**Calculated shear modulus, density and elastic constant C44 of crystals of two elements**

This table summarizes calculated values of shear modulus, density and elastic constant C44 for 15 crystals of two elements. Each value comes from PET-OMAD-S, as implemented in UPET.

```
crystal,structure,shear modulus (GPa),density (g/cm³),C44 (GPa)
NaAu2,cubic Laves,30,11.691,37.9
In2Au,antifluorite,15,10.134,16.7
NbMo3,P4/mmm,81,9.996,63.9
MoSn2,P6_222,70,9.670,61.8
InN,rock salt,100,8.502,122.0
NbGa3,I4/mmm,69,8.114,61.1
MnSi,CsCl type,100,6.504,134.3
TeO2,P4_32_12,32,6.091,32.4
Si7Sn3,I-4m2,29,3.859,32.7
TiAl,P-3m1,57,3.792,60.2
Si5Ge3,P-4m2,47,3.560,59.3
Si5Ge3,P-43m,47,3.559,58.6
Si3C5,P-43m,230,3.283,279.7
YF3,ReO3 type,29,2.977,9.4
RbH,rock salt,9,2.750,7.6
```

At one end of the range stands Si3C5, with an elastic constant C44 of 279.7 GPa, and at the other RbH, with 7.6 GPa. In most cases, a crystal with a higher elastic constant C44 than another also has a higher shear modulus. Among the departures from this tendency is NaAu2. Its elastic constant C44 of 37.9 GPa exceeds the 32.4 GPa of TeO2, whereas its shear modulus (30 GPa) is lower than the 32 GPa found for TeO2. The 5 crystals that contain silicon have a mean elastic constant C44 of 112.9 GPa, compared with 47.3 GPa for the rest.